The table lists elastic constant C11, estimated Vickers hardness and mean nearest-neighbour distance for 6 elemental crystals, all calculated with PET-MAD-S 1.6 in UPET 0.3.1.

| crystal | C11 (GPa) | estimated Vickers hardness (GPa) | mean nearest-neighbour distance (Å) |
|---|---|---|---|
| C (P6_3/mmc) | 1103 | 75 | 1.5377 |
| Ge (P4_32_12) | 142 | 6 | 2.4893 |
| Sn (diamond) | 55 | 3 | 2.8496 |
| Ge (diamond) | 95 | 5 | 2.4631 |
| Si (P6_3/mmc) | 167 | 8 | 2.3564 |
| C (diamond) | 1001 | 74 | 1.5400 |

Without a single exception, ranking by estimated Vickers hardness gives the same order as ranking by elastic constant C11. Looking down the elastic constant C11 column, the values run from 55 GPa for Sn to 1103 GPa for C (P6_3/mmc).